The table below lists the electronic permittivity, static permittivity and mean nearest-neighbour distance of 10 crystals that contain cerium, calculated with PBE in VASP.

```
crystal,structure,electronic relative permittivity,static relative permittivity,mean nearest-neighbour distance (Å)
SrCeO3,P3m1,5.72,28,2.3091
CeO2,I4_1/amd,5.77,23,2.2467
CeHf3O8,Pm-3m,5.96,46,2.2248
CeSiO4,I4_1/amd,6.03,24,1.7611
CeSnO4,I4_1/amd,6.23,38,2.0196
Ce2SiSnO8,I-4m2,6.30,43,1.8907
CeO2,rutile,6.34,27,2.2689
CeHfO4,P4/mmm,6.70,54,2.2506
Ce2ZrO6,Immm,7.32,64,2.2633
Ce3HfO8,Pm-3m,7.39,43,2.2742
```

Within this set, the mean nearest-neighbour distance does not follow the electronic permittivity in any recognizable way.